## Crystals with the cubic perovskite structure: lattice parameters a

For 8 crystals with the cubic perovskite structure, the table reports the lattice parameters a. These are calculated values: UPET 0.3.1 was used with PET-OMAD-S throughout. The mean atomic mass in the table is not a result of the calculations. It follows directly from the chemical formula.

```
crystal  mean atomic mass (u)  a (Å)
NaPbI3                 122.18  6.207
CsGeI3                 117.25  5.832
CsGeBr3                 89.05  5.467
CsSnCl3                 71.59  5.508
CsGeCl3                 62.38  5.212
KCdF3                   41.70  4.391
SrSiO3                  32.74  3.653
KCaF3                   27.23  4.406
```

The lattice parameter a ranges from 3.653 Å for SrSiO3 to 6.207 Å for NaPbI3. There is a tendency, with some exceptions, for the mean atomic mass to be higher in crystals where the lattice parameter a is larger.

Not every pair follows the trend. CsSnCl3, whose lattice parameter a is larger than that of CsGeBr3 (5.508 Å versus 5.467 Å), has a mean atomic mass of 71.59 u, which is lower than the 89.05 u found for CsGeBr3. The series CsGeCl3 5.212 Å, CsGeBr3 5.467 Å, CsGeI3 5.832 Å replaces one element by the next heavier member of its group each time. The lattice parameter a increases at each step.